### Calculated Debye temperature and Young's modulus of crystals that contain barium

For 18 crystals that contain barium, the Debye temperature and Young's modulus given here were obtained from PET-MAD-S 1.6 calculations carried out with UPET 0.3.1.

| crystal | structure | elastic Debye temperature (K) | Young's modulus (GPa) |
|---|---|---|---|
| BaB6 | Pm-3m | 752.02 | 268 |
| BaO | rock salt | 312.61 | 104 |
| BaLiH3 | cubic perovskite | 459.98 | 90 |
| BaSrZn2N2F2 | P2_1/m | 308.17 | 80 |
| BaCaW2O8 | I-4 | 295.43 | 79 |
| BaSrGa8 | C2/m | 263.15 | 74 |
| Ba3SeS2 | P-3m1 | 246.99 | 66 |
| BaMo3Te3 | P6_3/m | 204.99 | 62 |
| BaSrF4 | Pmn2_1 | 280.48 | 62 |
| BaAsF | Cmcm | 236.19 | 58 |
| BaSr2Pt3Sb3 | R32 | 174.41 | 56 |
| BaMgBr2F2 | Cm | 229.15 | 43 |
| BaSrBi | Imm2 | 165.88 | 42 |
| Ba2AuClO2 | R-3m | 171.98 | 36 |
| BaTiAg2Se4 | I222 | 170.71 | 35 |
| BaSrMg2 | Cm | 170.05 | 22 |
| CsRb3Ba4I12 | Pm | 108.27 | 15 |
| Cs3RbBa4I12 | Pm | 101.75 | 14 |

The Debye temperature ranges from 101.75 K for Cs3RbBa4I12 up to 752.02 K for BaB6. In general, a higher Debye temperature goes along with a higher Young's modulus in this set. BaTiAg2Se4 and BaSrBi go against this: BaTiAg2Se4 has the higher Debye temperature of the two (170.71 K against 165.88 K), yet its Young's modulus is lower (35 GPa against 42 GPa).